# Crystals of space group P-6m2 and their density, density of states near the Fermi level and volume per atom

This table gives density, density of states near the Fermi level and volume per atom for 8 crystals of space group P-6m2. The values are not measured. They were calculated with PBE, using SIESTA.

```
crystal    density (g/cm³)  DOS within 0.2 eV of the Fermi level (states/eV per atom)  volume per atom (Å³)
Re3Mo                17.85                                                       1.04                15.227
Cd3BiAs2N             6.12                                                       0.28                27.536
WMo3N4               10.74                                                       0.37                10.202
HfGaAs2F              6.45                                                       0.12                21.471
Hf4CdSnC2            11.38                                                       0.34                17.672
W2MoC3               13.13                                                       0.18                10.531
Na6CS                 1.72                                                       0.24                22.018
Nb2SeS                7.23                                                       0.77                17.036
```

The largest volume per atom in the table belongs to Cd3BiAs2N (27.536 Å³), and the smallest to WMo3N4 (10.202 Å³). The density and the volume per atom tend to move in opposite directions: a higher density usually goes with a smaller volume per atom. Re3Mo and WMo3N4 do not follow this tendency. Re3Mo has the higher density (17.85 g/cm³ against 10.74 g/cm³), but its volume per atom is larger (15.227 Å³ against 10.202 Å³). Heavier atoms account for the higher density of Re3Mo. Its mean atomic mass is 163.65 u, while that of WMo3N4 is 65.96 u. Density is mean atomic mass over volume per atom, so Re3Mo ends up denser than WMo3N4 despite its larger volume per atom. Split the table in two groups. The 3 crystals that contain molybdenum have a mean volume per atom of 11.987 Å³, and all others have a mean of 21.147 Å³.